**Notes on electron affinity and ionisation energy in films that contain bromine**

Calculated electron affinity and ionisation energy for 14 films that contain bromine (PBEsol, GPAW 26.7.0).

```
crystal	crystal structure	film	electron affinity (eV)	ionisation energy (eV)
CsBiBrF5(11-20)	–	8 Å, Br at the surface	5.738	7.687
CsRbSiI5Br(010)	Imm2	7.9 Å	4.970	5.638
AgBr(110)	–	14 Å, Ag at the surface	4.782	5.347
Cs2SnBr6(111)	Fm-3m	6.2 Å	4.523	6.306
MgSn2Br6(10-10)	P-31m	12.3 Å	3.971	5.981
TlSbPBr(11-20)	R3m	4.0 Å	3.616	4.697
KTiPBr(11-20)	R3m	3.8 Å	2.838	3.102
RbZnBr3(10-10)	P6_3/mmc	12.7 Å	2.449	5.641
Na3I2Br(11-20)	P-6m2	4.3 Å	2.442	6.560
CsSrBr3(001)	Pnma	4.0 Å	2.220	6.081
NaBr(001)	rock salt	5.9 Å	2.158	6.534
Ca2BrN(11-20)	R-3m	7.3 Å	1.837	3.104
K2BrCl(11-20)	R-3m	4.5 Å	1.536	5.883
Cs3I2Br(110)	P4/mmm	6.3 Å	1.437	5.136
```

Between the electron affinity and the ionisation energy there is no clear connection in this set. Of all entries, CsBiBrF5(11-20) shows the highest ionisation energy (7.687 eV) and KTiPBr(11-20) the lowest (3.102 eV).